# Computed values for crystals of space group P3m1: minimum optical phonon frequency, elastic constant C13 and Young's modulus

Below are the minimum optical phonon frequency, elastic constant C13 and Young's modulus of 9 crystals of space group P3m1. All values come from calculations with LDA in CP2K 2026.2.

| crystal | min. optical phonon at Γ (cm⁻¹) | C13 (GPa) | Young's modulus (GPa) |
|---|---|---|---|
| Ge2Se3S | 26 | 21.8 | 52.89 |
| Sn4Se3S5 | 20 | 17.3 | 59.84 |
| Bi2SbTe3 | 20 | 31.2 | 64.89 |
| Bi2SbS3 | 22 | 33.8 | 66.92 |
| Ge3Pb | 29 | 27.8 | 85.13 |
| Mg2ZnCdO4 | 54 | 98.6 | 95.30 |
| Al4SbAs3 | 48 | 33.0 | 96.64 |
| GaB2SbAs2 | 69 | 39.6 | 181.62 |
| B2PN | 279 | 58.2 | 472.61 |

Crystals with a higher Young's modulus tend to have a higher minimum optical phonon frequency as well, though not without exception. Compare Bi2SbTe3 with Ge2Se3S: the Young's modulus is higher for Bi2SbTe3 (64.89 GPa) than for Ge2Se3S (52.89 GPa), while the minimum optical phonon frequency of Bi2SbTe3 (20 cm⁻¹) is lower than that of Ge2Se3S (26 cm⁻¹). This is an exception to the tendency. No crystal in the table has a Young's modulus above that of B2PN, which is 472.61 GPa, and none has one below that of Ge2Se3S, which is 52.89 GPa.